For 6 crystals of four elements, the refractive index at 589 nm with excitons and energy of the first bright exciton were calculated with G0W0+BSE, using VASP 6.6.1. The results are given in the following table. The calculations used structures that had previously been relaxed with r2SCAN.

| crystal | refractive index at 589 nm, with excitons | first bright exciton (eV) |
|---|---|---|
| Cd2BiSbO6 (R3) | 2.5 | 3.1 |
| ZrAl2PbO6 (R32) | 2.3 | 3.9 |
| Zr2SiGeO8 (I-4m2) | 2.0 | 6.8 |
| CuBC4N4 (P-43m) | 1.9 | 3.8 |
| CaZnC2O6 (R-3) | 1.8 | 6.6 |
| CaMgC2O6 (R-3) | 1.7 | 6.9 |

- On the whole, the refractive index at 589 nm with excitons decreased as the energy of the first bright exciton increased, so that crystals with a higher energy of the first bright exciton mostly had a lower refractive index at 589 nm with excitons.
- This did not hold for ZrAl2PbO6 and CuBC4N4. The energy of the first bright exciton of ZrAl2PbO6, 3.9 eV, exceeded that of CuBC4N4, 3.8 eV, but the refractive index at 589 nm with excitons of ZrAl2PbO6 was higher, at 2.3 against 1.9.
- The refractive index at 589 nm with excitons ranged from 1.7 for CaMgC2O6 to 2.5 for Cd2BiSbO6.

The calculations themselves did not show that all the crystals were attainable, and some were known only as theoretical structures.